The table below lists the defect formation energy, maximum atomic spin moment and maximum gap near the Fermi level of 10 point defects in crystals that contain cadmium, all calculated with PBE in VASP.

| crystal | crystal structure | defect | defect formation energy (eV) | max. spin moment of an atom (μB) | max. gap near the Fermi level (eV) |
|---|---|---|---|---|---|
| ZnCdO2 | P3m1 | Cd vacancy, cell of 35 atoms | 4.51 | 0.263 | 0.21 |
| CdF2 | – | Cd vacancy, sheet, cell of 35 atoms | 1.42 | 0.144 | 3.92 |
| Mg3Zn2CdO6 | P3m1 | Mg vacancy (site 1 of 3), cell of 35 atoms | 8.34 | 0.358 | 0.81 |
| CdPtF6 | R-3 | Pt vacancy, cell of 31 atoms | 9.58 | 0.300 | 1.71 |
| Zn2In2CdO6 | R3m | Zn-on-In antisite (5-fold site), cell of 44 atoms | 1.09 | 0.386 | 0.37 |
| MgCdSn2O6 | R3 | Mg-on-Sn antisite (site 1 of 2), cell of 40 atoms | 1.77 | 0.180 | 1.56 |
| CdSnO3 | R-3 | Sn vacancy, cell of 29 atoms | 10.28 | 0.652 | 0.39 |
| Cd2SnO4 | Pbam | Cd vacancy, cell of 27 atoms | 4.31 | 0.236 | 0.44 |
| MgZnCd2S2O2 | Amm2 | Cd vacancy, cell of 31 atoms | 4.50 | 0.224 | 1.35 |
| CdSnF6 | R-3 | Cd vacancy, cell of 31 atoms | 9.25 | 0.193 | 3.92 |

The maximum atomic spin moment is largest for the Sn vacancy in CdSnO3 (0.652 μB) and smallest for the Cd vacancy in CdF2 (0.144 μB). A larger maximum atomic spin moment and a smaller maximum gap near the Fermi level tend to go together in these crystals, even if not every crystal fits the pattern. Not every pair follows this pattern. Compare the Mg vacancy in Mg3Zn2CdO6 and the Cd vacancy in ZnCdO2: the Mg vacancy in Mg3Zn2CdO6 has the larger maximum atomic spin moment, 0.358 μB to 0.263 μB, and still its maximum gap near the Fermi level, 0.81 eV, is larger than the 0.21 eV of the Cd vacancy in ZnCdO2. Each defect here is neutral, and its energy is counted for atoms exchanged with the pure elements.